The table below lists the density and volume per atom of 10 crystals of space group P-6m2, calculated with PET-OMat-S in UPET 0.3.1.

| crystal | density (g/cm³) | volume per atom (Å³) |
|---|---|---|
| LiCdB2 | 4.6 | 12.59 |
| LuSc2AlO6 | 5.3 | 12.19 |
| La4N2O3 | 6.4 | 18.31 |
| InAgSn2 | 7.1 | 27.02 |
| TiCo6SiGe5 | 7.9 | 12.75 |
| Sr2AgAuBi2 | 8.1 | 30.76 |
| Zr2HfN3 | 9.3 | 12.01 |
| ZrCo6PtGe5 | 9.5 | 13.43 |
| Co2PdRuGe2 | 9.7 | 13.39 |
| Ru9Mo | 12.0 | 13.96 |

The largest volume per atom in the table, 30.76 Å³, is found for Sr2AgAuBi2. At the other end, Zr2HfN3 has the smallest volume per atom, 12.01 Å³. We see no consistent pattern linking density to volume per atom among these crystals. Density follows directly from two numbers: the mean atomic mass and the volume per atom. Dividing the first, in u, by the second, in Å³, and multiplying by 1.6605 gives g/cm³.